## Crystals of space group C2/m, maximum atomic spin moments

For 14 crystals of space group C2/m, we calculated the maximum atomic spin moments with LAK, using VASP. The results are collected in the following table. For the geometry, we used structures that had already been relaxed with PBE. The column with the mean atomic mass needs no calculation, since the formula alone determines it.

| crystal | mean atomic mass (u) | max. spin moment of an atom (μB) |
|---|---|---|
| Ru2PbAs2H2O10 | 42.42 | 0.850 |
| HfTiVN3 | 53.22 | 1.891 |
| Co2TeO | 65.37 | 2.198 |
| Sr2HfRuO6 | 55.08 | 1.442 |
| Mn5CdSe6 | 71.74 | 4.476 |
| La3Re2O10 | 63.28 | 0.354 |
| Cr3Se4 | 67.41 | 3.565 |
| Fe2PbAs2H2O10 | 37.10 | 4.213 |
| TiV2WO8 | 38.47 | 1.608 |
| Al4Co2NiCuRu4 | 62.69 | 1.816 |
| NaFeO2 | 27.71 | 4.126 |
| Cr3S4 | 40.60 | 3.471 |
| TaFeO4 | 50.13 | 4.175 |
| Mn5CdTe6 | 96.06 | 4.262 |

The mean atomic mass does not follow the maximum atomic spin moment in any clear way in this set. Although Fe2PbAs2H2O10 and Mn5CdTe6 are close in maximum atomic spin moment, at 4.213 μB and 4.262 μB, their mean atomic mass is quite different (37.10 u and 96.06 u). If you take only the 3 crystals that contain iron, the mean maximum atomic spin moment is 4.171 μB, compared with 2.358 μB for the rest.